### Computed mean nearest-neighbour distance and density of states near the Fermi level of crystals of space group Pm that contain silicon

I calculated mean nearest-neighbour distance and density of states near the Fermi level for 7 crystals of space group Pm that contain silicon with PBE, using GPAW. The results are collected in the table below.

| crystal | mean nearest-neighbour distance (Å) | DOS within 0.2 eV of the Fermi level (states/eV per atom) |
|---|---|---|
| TaNiIr2Si4 | 2.3666 | 0.428 |
| NiPdSiGe | 2.3872 | 0.285 |
| NiPt3Si4 | 2.3942 | 0.278 |
| NiPt3Si2Ge2 | 2.4269 | 0.300 |
| Pd3IrSi4 | 2.4344 | 0.234 |
| Pd4Si3Ge | 2.4677 | 0.256 |
| ZrTi2NiSi4 | 2.4699 | 0.574 |

The mean nearest-neighbour distance and the density of states near the Fermi level do not appear to be related in any clear way here. The largest value of mean nearest-neighbour distance in this set, 2.4699 Å, is that of ZrTi2NiSi4. The smallest, 2.3666 Å, is that of TaNiIr2Si4.